**Mean nearest-neighbour distance and formation energy for a set of crystals that contain niobium**

Using VASP 6.6.1 with LDA, the mean nearest-neighbour distance and formation energy were calculated for 8 crystals that contain niobium, and the table below gives the values. As for the mean atomic mass, it follows from the formula rather than from the calculations.

| crystal | mean atomic mass (u) | mean nearest-neighbour distance (Å) | formation energy (eV/atom) |
|---|---|---|---|
| LiNbO3 (C2/m) | 29.57 | 1.9622 | −2.89 |
| NbAlN2 (R-3m) | 36.98 | 2.0551 | −1.48 |
| Li2TaNbN4 (C2/m) | 42.97 | 2.1157 | −1.31 |
| TaNbV2S8 (C2/m) | 52.69 | 2.3241 | −1.03 |
| TaNb2WO8 (Cmm2) | 56.55 | 1.9969 | −2.73 |
| TiNbMn4 (P6_3mc) | 60.09 | 2.4393 | −0.27 |
| TaNbP2 (P3m1) | 83.95 | 2.3900 | −0.15 |
| NbPtSi2 (P4/mmm) | 86.04 | 2.6458 | −0.55 |

With 2.6458 Å, NbPtSi2 shows the largest mean nearest-neighbour distance of the set, whereas LiNbO3, at 1.9622 Å, shows the smallest mean nearest-neighbour distance. On the whole, a higher formation energy goes with a larger mean nearest-neighbour distance in this table. TaNbP2 and NbPtSi2 run against this tendency: the formation energy of TaNbP2 is higher (−0.15 eV/atom against −0.55 eV/atom), yet its mean nearest-neighbour distance is smaller (2.3900 Å against 2.6458 Å).

These calculations leave open whether each crystal can be made. Several may exist only on paper.